## Computed maximum atomic spin moment, mean nearest-neighbour distance, work function and surface energy for films that contain iridium

Listed below are 6 films that contain iridium together with their maximum atomic spin moment, mean nearest-neighbour distance, work function and surface energy. These values were obtained from PBE calculations in VASP 6.6.1.

```
crystal,crystal structure,film,max. spin moment of an atom (μB),mean nearest-neighbour distance (Å),work function (eV),surface energy (J/m²)
Ni2AuIr(110),Pmmm,8.7 Å,0.49,2.5549,5.216,1.5
CoIrRu(100),Imm2,4.0 Å,1.70,2.4667,4.537,2.8
CoIr(10-10),NiAs type,6.9 Å,1.84,2.5458,5.031,2.3
Co4Ir(100),C2/m,3.6 Å,1.85,2.4040,4.552,2.3
Co3Ir(110),Cmc2_1,8.7 Å,1.93,2.4667,4.796,2.7
MgMn2Ir(100),Ama2,9.0 Å,3.78,2.6503,4.162,1.4
```

As a rule, though not without exceptions, the crystals with the larger mean nearest-neighbour distance are those with the lower surface energy. One exception is CoIrRu(100), compared with Co4Ir(100). Although the mean nearest-neighbour distance of CoIrRu(100) is larger (2.4667 Å against 2.4040 Å), its surface energy (2.8 J/m²) is higher than that of Co4Ir(100) (2.3 J/m²). Ni2AuIr(110) and CoIr(10-10) have almost equal mean nearest-neighbour distances, 2.5549 Å and 2.5458 Å. Their surface energies, however, are clearly different: 1.5 J/m² and 2.3 J/m².